The table lists mean nearest-neighbour distance and bulk modulus for 7 crystals that contain magnesium. All values were calculated with PBEsol+SOC in the unnamed plane-wave code.

```
crystal,structure,mean nearest-neighbour distance (Å),bulk modulus (GPa)
Mg3As2,P-3m1,2.664,56.24
Mg3Sb2,P-3m1,2.873,44.81
LiMgBi,half-Heusler,2.816,33.63
CsMgBi,P4/nmm,3.282,15.90
KMgBi,P4/nmm,3.208,20.35
MgCuBi,half-Heusler,2.748,61.63
Mg3Bi2,P-3m1,2.962,37.43
```

A larger mean nearest-neighbour distance mostly goes with a lower bulk modulus here. Against this trend, the bulk modulus of Mg3Sb2 (44.81 GPa) is higher than that of LiMgBi (33.63 GPa), even though the mean nearest-neighbour distance of Mg3Sb2 (2.873 Å) is larger than that of LiMgBi (2.816 Å). Going down a group in the series Mg3As2 2.664 Å, Mg3Sb2 2.873 Å, Mg3Bi2 2.962 Å, the mean nearest-neighbour distance goes up at every step. CsMgBi has the largest mean nearest-neighbour distance in the table, at 3.282 Å. Mg3As2 has the smallest, at 2.664 Å.